**Crystals that contain aluminium: density and formation energy**

Below are the density and formation energy of 13 crystals that contain aluminium. All values come from PBE calculations run in GPAW.

```
crystal	structure	density (g/cm³)	formation energy (eV/atom)
AlIn	P4/mmm	5.3	0.17
AlB2	P6/mmm	3.1	-0.04
Al3In3Sb4AsP	Cm	4.7	-0.16
Al3GaSb2As2	P3m1	4.2	-0.26
AlGaSbAs	I2_12_12_1	4.6	-0.28
Al4CuIr	P4/mmm	5.9	-0.34
Ta2Al3Ru3	Pmmm	10.2	-0.43
Al5InAs3P3	P1	3.4	-0.50
Al2InBN4	P3m1	4.5	-0.55
Nb6AlSiC4	P-6m2	6.9	-0.63
AlCuSe2	I-42d	4.6	-0.63
ScZnAlPd	F-43m	6.2	-0.66
AlGaB2N4	Amm2	4.3	-0.66
```

In this table, formation energy and density show no clear relation to each other.